Minimum direct gap and electronic permittivity across a set of crystals of three elements

The table lists the minimum direct gap and electronic permittivity of 14 crystals of three elements, all calculated with PBEsol in the unnamed plane-wave code.

| crystal | structure | minimum direct gap (eV) | electronic relative permittivity |
|---|---|---|---|
| AlGaS3 | R-3 | 1.8 | 9.0 |
| CsTaO3 | cubic perovskite | 1.8 | 6.3 |
| PbIF | P4/nmm | 1.9 | 6.0 |
| BaSrTe2 | R-3m | 2.0 | 6.3 |
| SiCN2 | Pmn2_1 | 2.3 | 5.7 |
| MgZnS2 | P-4m2 | 2.5 | 5.1 |
| BaTiO3 | R3m | 2.6 | 6.0 |
| KLuS2 | R-3m | 3.0 | 5.2 |
| LiTaO3 | cubic perovskite | 3.1 | 5.2 |
| SnSiO4 | I-4 | 3.5 | 2.6 |
| LiNbO3 | C2/c | 3.7 | 4.3 |
| In2SiF6 | Fm-3m | 3.7 | 3.0 |
| LiAsO3 | R-3 | 4.0 | 3.6 |
| CaZrF6 | Fm-3m | 7.0 | 2.0 |

Taken over the whole table, a lower electronic permittivity is mostly found together with a larger minimum direct gap. With a minimum direct gap of 4.0 eV, LiAsO3 exceeds SnSiO4 (3.5 eV) in this respect, yet the electronic permittivity of LiAsO3, 3.6, is higher than that of SnSiO4, 2.6. On average, the minimum direct gap is 4.2 eV for the 3 crystals that contain fluorine and 2.8 eV for the rest.